## Table of estimated Vickers hardness, bulk modulus and volume per atom: crystals of space group Amm2

This table holds estimated Vickers hardness, bulk modulus and volume per atom of 14 crystals of space group Amm2. Each value is a PBEsol result from VASP.

\begin{tabular}{lrrr}
\hline
crystal & estimated Vickers hardness (GPa) & bulk modulus (GPa) & volume per atom (Å³) \\
\hline
GaIn3Sb4 & 3.24 & 44.38 & 33.12 \\
AlGaIn2Sb3As & 3.82 & 49.56 & 30.16 \\
Ga2In2Sb3P & 3.77 & 50.82 & 29.16 \\
GaIn3Sb2P2 & 4.00 & 54.42 & 28.34 \\
In4As3P & 4.08 & 58.12 & 27.53 \\
Al4Sb3P & 4.77 & 59.16 & 26.90 \\
GaIn3SbP3 & 4.76 & 62.51 & 26.09 \\
AlIn3As3P & 4.65 & 62.32 & 26.08 \\
GaIn3As2P2 & 4.79 & 63.19 & 25.37 \\
Al3GaSbAs3 & 5.38 & 64.49 & 24.43 \\
GaIn3P4 & 5.39 & 69.84 & 24.02 \\
Si5Ge3 & 8.76 & 84.83 & 20.96 \\
AlB3Sb4 & 7.95 & 82.84 & 20.70 \\
AlB3P4 & 14.86 & 132.67 & 13.73 \\
\hline
\end{tabular}

Of all entries, AlB3P4 shows the highest bulk modulus (132.67 GPa) and GaIn3Sb4 the lowest (44.38 GPa). The table shows a tendency: a higher bulk modulus goes mostly with a smaller volume per atom. GaIn3SbP3 and AlIn3As3P go against this. GaIn3SbP3 has the higher bulk modulus (62.51 GPa against 62.32 GPa), yet its volume per atom is larger: 26.09 Å³ against 26.08 Å³. Averaged over the 9 crystals that contain indium, the bulk modulus comes to 57.24 GPa. Over the others it comes to 84.80 GPa.